## Formation energy and degree of spin polarisation near the Fermi level for a set of crystals that contain iridium

The table below lists the formation energy and degree of spin polarisation near the Fermi level of 15 crystals that contain iridium, as calculated with PBEsol in Quantum ESPRESSO 7.5. It should be noted that the mean atomic mass is taken from the formula rather than from the calculations.

```
crystal     structure  mean atomic mass (u)  formation energy (eV/atom)  degree of spin polarisation (%)
LiIrF6            R-3                    39                     -1.8919                           100.00
FeIr2Sn       Heusler                   140                      0.0756                            65.72
Mn2Au3Ir3       P-4m2                   160                      0.0907                            41.49
Co2Ir          I4/mcm                   103                      0.4548                            37.77
Sr2IrS2O2      I4/mmm                    66                     -1.6078                            33.04
Co3IrRu          I4mm                    94                      0.0941                            26.62
Sr2Ir2O5       P4/mmm                    71                     -1.5325                            24.44
Al5Cu2IrRu       Pmm2                    62                     -0.0270                            20.11
Al5Ni2IrRu       Pmm2                    61                     -0.2203                            17.76
CoIr2Ru2          R3m                   129                      0.0614                            11.74
CoIr             C2/m                   126                      0.0410                            11.62
Al3CoIr4         P3m1                   114                     -0.3799                             7.77
TaCo4Ir2W        Amm2                   123                     -0.2789                             5.23
Li3Ti2Ir3B        R3m                    78                     -0.3125                             3.37
Co3Ir4Ru           P2                   131                      0.0704                             2.28
```

No consistent connection is found between the mean atomic mass and the degree of spin polarisation near the Fermi level of the crystals listed. LiIrF6 is found to have the highest degree of spin polarisation near the Fermi level in the table (100.00 %), while Co3Ir4Ru has the lowest (2.28 %).

The calculations do not establish that every crystal listed can be made. Some are hypothetical and exist only on paper.